Calculated with AM05 in SIESTA: minimum direct gap and effective hole mass for 9 crystals of space group P4/mmm that contain oxygen. All structures had been relaxed with r2SCAN before these calculations. Mean atomic mass is taken from the formula alone.

| crystal | mean atomic mass (u) | minimum direct gap (eV) | hole mass (mₑ) |
|---|---|---|---|
| Sr2NbAlO6 | 39 | 1.03 | 1.216 |
| Ba2TiPbO6 | 63 | 1.07 | 1.219 |
| Sr2InPO6 | 42 | 1.78 | 0.617 |
| Ba2HfTiO6 | 60 | 1.97 | 1.174 |
| ZrTiPb2O6 | 65 | 2.23 | 0.440 |
| Ba2ZrTiO6 | 51 | 2.28 | 1.239 |
| Sr2TaInO6 | 57 | 2.28 | 0.638 |
| Cs2SrV4O12 | 39 | 2.61 | 2.727 |
| Ba2TiSnO6 | 54 | 2.76 | 1.080 |

Ba2TiSnO6 has the largest minimum direct gap at 2.76 eV. Sr2NbAlO6 has the smallest minimum direct gap at 1.03 eV. Sorting by effective hole mass gives no clear trend in minimum direct gap.

These calculations do not show whether all of these crystals can be made. Some exist only on paper.